Surface energy, density of states near the Fermi level, mean nearest-neighbour distance and work function of films that contain magnesium

The data set contains 8 films that contain magnesium. For each, the surface energy, density of states near the Fermi level, mean nearest-neighbour distance and work function were calculated with PBEsol, using VASP.

| crystal | crystal structure | film | surface energy (J/m²) | DOS within 0.2 eV of the Fermi level (states/eV per atom) | mean nearest-neighbour distance (Å) | work function (eV) |
|---|---|---|---|---|---|---|
| MgFeCuMo(110) | P4mm | 7.5 Å | 1.66 | 0.764 | 2.5081 | 4.0 |
| Mg3Ru2(001) | P4_132 | 5.2 Å | 1.59 | 0.568 | 2.5960 | 4.0 |
| MgCuSb(110) | half-Heusler | 6.5 Å | 0.90 | 0.326 | 2.6016 | 4.3 |
| Mg3Cd(111) | Cu3Au type | 7.6 Å | 0.64 | 0.561 | 3.1028 | 3.9 |
| Mg5Pb(10-10) | P-62m | 19.3 Å | 0.83 | 0.510 | 3.1404 | 3.5 |
| MgIn(110) | P4/mmm | 18.3 Å | 0.68 | 0.424 | 3.1472 | 4.0 |
| LuMg(11-20) | WC type | 6.5 Å | 0.98 | 1.642 | 3.1937 | 3.2 |
| SrMg2(10-10) | P6_3/mmc | 16.7 Å | 0.58 | 0.837 | 3.3146 | 2.8 |

Within the table, the work function is largest for MgCuSb(110), at 4.3 eV, and smallest for SrMg2(10-10), at 2.8 eV. Across the table, the mean nearest-neighbour distance mostly falls as the work function rises, though not in every case. One case that departs from this is MgCuSb(110), whose work function of 4.3 eV exceeds the 4.0 eV of MgFeCuMo(110), while its mean nearest-neighbour distance of 2.6016 Å is larger than the 2.5081 Å of MgFeCuMo(110).